Results for point defects in crystals that contain selenium: defect formation energy and maximum shift of a host atom

For 9 point defects in crystals that contain selenium we calculated the defect formation energy and maximum shift of a host atom with SevenNet-0+D3(BJ) in SevenNet 0.13.0, and the results are in the table below.

\begin{tabular}{lrrrr}
\hline
crystal & crystal structure & defect & defect formation energy (eV) & max. shift of a host atom (Å) \\
\hline
BiSe & P-3m1 & Bi-on-Se antisite (site 3 of 3), cell of 36 atoms & 0.38 & 0.1 \\
Cd3Hg3TeSe5 & P3m1 & Se interstitial, cell of 37 atoms & 0.40 & 1.1 \\
Ga2TeSe & P-6m2 & Te-on-Se antisite, cell of 32 atoms & 0.41 & 0.1 \\
Sb2TeSeS & R3m & Te interstitial, cell of 36 atoms & 1.33 & 1.7 \\
TiSnSe4 & P3m1 & Se-on-Sn antisite, cell of 24 atoms & 1.62 & 0.1 \\
Rb4TiSe4 & P-43m & Rb vacancy, cell of 35 atoms & 2.29 & 0.2 \\
SnSe2 & CdI2 type & Se-on-Sn antisite, cell of 27 atoms & 2.44 & 0.0 \\
HfSeS & P3m1 & S vacancy, +1.5\% biaxial strain in the (0001) plane, cell of 26 atoms & 3.30 & 0.3 \\
W2Mo2Se3S5 & Pm & S-on-Mo antisite (next to 5 S and 1 Se), cell of 24 atoms & 4.43 & 0.2 \\
\hline
\end{tabular}

Sorting by defect formation energy does not bring the maximum shift of a host atom into any recognisable order. Crystals that contain tellurium (3 of them) have a mean maximum shift of a host atom of 1.0 Å, compared with 0.1 Å for the others. Of all crystals in the table, the Te interstitial in Sb2TeSeS has the largest maximum shift of a host atom (1.7 Å) and the Se-on-Sn antisite in SnSe2 the smallest maximum shift of a host atom (0.0 Å).

For the defect energies, atoms are exchanged with the pure elements, and the defects carry no charge.